**Calculated band gaps of crystals of space group Fm-3m**

This table collects PBE results for the band gaps of 14 crystals of space group Fm-3m. I performed the calculations with FLEUR MaX-R8.1. The structures used here had been relaxed beforehand with LDA, a different method. The mean atomic mass is taken from the formula of each crystal and does not come from the computations.

| crystal | mean atomic mass (u) | band gap (eV) |
|---|---|---|
| TaPb2BiO6 | 90.0 | 0.4 |
| Sr2FeI6 | 110.3 | 0.6 |
| K2TaNbO6 | 44.8 | 1.9 |
| BaSrTi2O6 | 41.7 | 1.9 |
| Sr2ZnMoO6 | 43.3 | 2.0 |
| TaAlGe2O6 | 44.9 | 2.1 |
| Cs2TeCl6 | 67.3 | 2.4 |
| Sr2ZrTiO6 | 41.0 | 2.6 |
| Cs2SnCl6 | 66.4 | 2.6 |
| Cs2AgBiF6 | 69.7 | 2.6 |
| BaSrZr2O6 | 50.3 | 3.4 |
| Ba2ZrHfO6 | 64.0 | 3.5 |
| BaSrHf2O6 | 67.8 | 3.8 |
| Ba2ZrSnO6 | 58.1 | 4.4 |

Within this table, the band gap and the mean atomic mass appear to be unrelated. Calculations of this type leave open whether each crystal can be made. Several of them are known only on paper.